For 11 crystals of space group P-6m2, the band gap and mean nearest-neighbour distance were calculated in GPAW 26.7.0 at the SCAN level and are listed in the table.

```
crystal,band gap (eV),mean nearest-neighbour distance (Å)
RuMoGe,0.00,2.553
Zn3Ge3B2C2,0.00,2.080
ZrMoN2,0.00,2.200
CaCdAsI,0.00,2.918
VRuGe,0.00,2.519
NbRuGe,0.00,2.585
TaRuGe,0.00,2.580
Sc2BeP2S,0.77,2.309
K2Be2SbAs,0.78,2.714
KZnP,1.18,2.705
LiScO2,3.47,2.049
```

The mean nearest-neighbour distance is largest for CaCdAsI and smallest for LiScO2, with values of 2.918 Å and 2.049 Å. Knowing the mean nearest-neighbour distance of a crystal in this table says little about its band gap. The mean nearest-neighbour distance hardly separates Zn3Ge3B2C2 (2.080 Å) from LiScO2 (2.049 Å). The band gap does, at 0.00 eV against 3.47 eV.